### Calculated Fermi velocity and lattice parameter a across crystals of the CsCl type

Using BLYP in SIESTA 5.4.2, we calculated the Fermi velocity and lattice parameter a of 12 crystals of the CsCl type, and the results are listed below.

| crystal | mean Fermi velocity (×10⁵ m/s) | a (Å) |
|---|---|---|
| LiMg | 8.980 | 3.45 |
| TiCo | 3.169 | 3.01 |
| AlNi | 7.058 | 2.93 |
| CoRu | 2.888 | 2.98 |
| TiPt | 3.561 | 3.22 |
| YCu | 5.709 | 3.49 |
| YAu | 6.232 | 3.62 |
| YMg | 2.776 | 3.82 |
| BaLi | 4.503 | 4.38 |
| NiSi | 6.537 | 2.89 |
| TiRu | 6.159 | 3.12 |
| BaZn | 6.797 | 4.06 |

There is no obvious link between Fermi velocity and lattice parameter a among these crystals. For Fermi velocity, the extremes are LiMg (8.980 ×10⁵ m/s), with the highest value, and YMg (2.776 ×10⁵ m/s), with the lowest value.